The following 7 films that contain aluminium were calculated with r2SCAN. The program was the unnamed code. The table shows their work function and density of states near the Fermi level.

```
crystal         crystal structure    film  work function (eV)  DOS within 0.2 eV of the Fermi level (states/eV per atom)
Al4GaCo5(110)              P4/mmm   8.0 Å               4.935                                                       0.60
AlCo(110)               CsCl type   8.0 Å               4.928                                                       0.60
Al3CoRu2(100)                Cmmm   4.1 Å               4.756                                                       1.15
AlWO4(010)                 P2_1/c   6.8 Å               4.593                                                       0.43
Al4Cu3(100)                  C2/m   4.4 Å               4.417                                                       0.33
MgAl2Cu(001)                 Cmcm  14.1 Å               4.335                                                       0.35
Ti3AlN4(11-20)               P3m1   4.8 Å               3.215                                                       0.29
```

On the whole, the density of states near the Fermi level is higher where the work function is larger. This is a tendency, not a law. Al4GaCo5(110) is an exception. Its work function is larger than that of Al3CoRu2(100) (4.935 eV against 4.756 eV). Yet its density of states near the Fermi level, 0.60 states/eV per atom, is lower than that of Al3CoRu2(100), 1.15 states/eV per atom.